The table below lists the mean nearest-neighbour distance and surface energy of 9 films with (110) faces. All values were calculated with SevenNet-0 in SevenNet.

\begin{tabular}{lrrrr}
\hline
crystal & crystal structure & film & mean nearest-neighbour distance (Å) & surface energy (J/m²) \\
\hline
ZnO(110) & zinc blende & 6.5 Å & 1.93 & 0.860 \\
TaVC2(110) & P4/mmm & 6.5 Å & 2.10 & 1.489 \\
Fe2CoPd(110) & P4/mmm & 3.9 Å & 2.35 & 1.434 \\
ScVGe4(110) & F222 & 6.5 Å & 2.59 & 0.800 \\
GaP(110) & zinc blende & 7.8 Å & 2.34 & 0.686 \\
Mn2AlW(110) & Heusler & 6.2 Å & 2.53 & 2.568 \\
MnGa(110) & P4/mmm & 9.6 Å & 2.63 & 1.317 \\
CdO(110) & zinc blende & 9.0 Å & 2.17 & 0.662 \\
CoNiSiGe(110) & Pmm2 & 4.5 Å & 2.34 & 0.865 \\
\hline
\end{tabular}

The mean nearest-neighbour distance does not follow the surface energy in any clear way for these crystals. The surface energy runs from 0.662 J/m² for CdO(110) up to 2.568 J/m² for Mn2AlW(110). ZnO(110) and CoNiSiGe(110) have nearly the same surface energy (0.860 J/m² and 0.865 J/m²), but clearly different values of the mean nearest-neighbour distance: 1.93 Å and 2.34 Å.